Calculations with BP86, run in GPAW, provide the volume per atom and density of the 14 crystals of two elements below. The calculations do not produce the mean atomic mass. The formula alone determines it.

<table>
<tr><th>crystal</th><th>structure</th><th>volume per atom (Å³)</th><th>density (g/cm³)</th><th>mean atomic mass (u)</th></tr>
<tr><td>InAs</td><td>wurtzite</td><td>29.69</td><td>5.3</td><td>94.87</td></tr>
<tr><td>MoTe2</td><td>P6_3/mmc</td><td>27.92</td><td>7.0</td><td>117.05</td></tr>
<tr><td>PtTe2</td><td>CdI2 type</td><td>26.19</td><td>9.5</td><td>150.09</td></tr>
<tr><td>CdS</td><td>wurtzite</td><td>26.02</td><td>4.6</td><td>72.23</td></tr>
<tr><td>GaAs</td><td>wurtzite</td><td>24.25</td><td>5.0</td><td>72.32</td></tr>
<tr><td>SrAl4</td><td>I4/mmm</td><td>22.64</td><td>2.9</td><td>39.11</td></tr>
<tr><td>GaP</td><td>wurtzite</td><td>21.32</td><td>3.9</td><td>50.35</td></tr>
<tr><td>TaS2</td><td>CdI2 type</td><td>21.15</td><td>6.4</td><td>81.69</td></tr>
<tr><td>ZnO</td><td>wurtzite</td><td>12.22</td><td>5.5</td><td>40.69</td></tr>
<tr><td>AlN</td><td>wurtzite</td><td>10.70</td><td>3.2</td><td>20.49</td></tr>
<tr><td>TiO2</td><td>P4_2/mnm</td><td>10.67</td><td>4.1</td><td>26.62</td></tr>
<tr><td>SiC</td><td>wurtzite</td><td>10.61</td><td>3.1</td><td>20.05</td></tr>
<tr><td>SiC</td><td>P6_3mc</td><td>10.60</td><td>3.1</td><td>20.05</td></tr>
<tr><td>RuB2</td><td>Pmmn</td><td>9.08</td><td>7.5</td><td>40.90</td></tr>
</table>

The table places InAs at the top in volume per atom with 29.69 Å³ and RuB2 at the bottom with 9.08 Å³. A higher mean atomic mass generally goes along with a larger volume per atom in this table, although the trend is not strict. One exception involves RuB2 and AlN. The mean atomic mass of RuB2 (40.90 u) exceeds that of AlN (20.49 u), while its volume per atom (9.08 Å³) is smaller than that of AlN (10.70 Å³).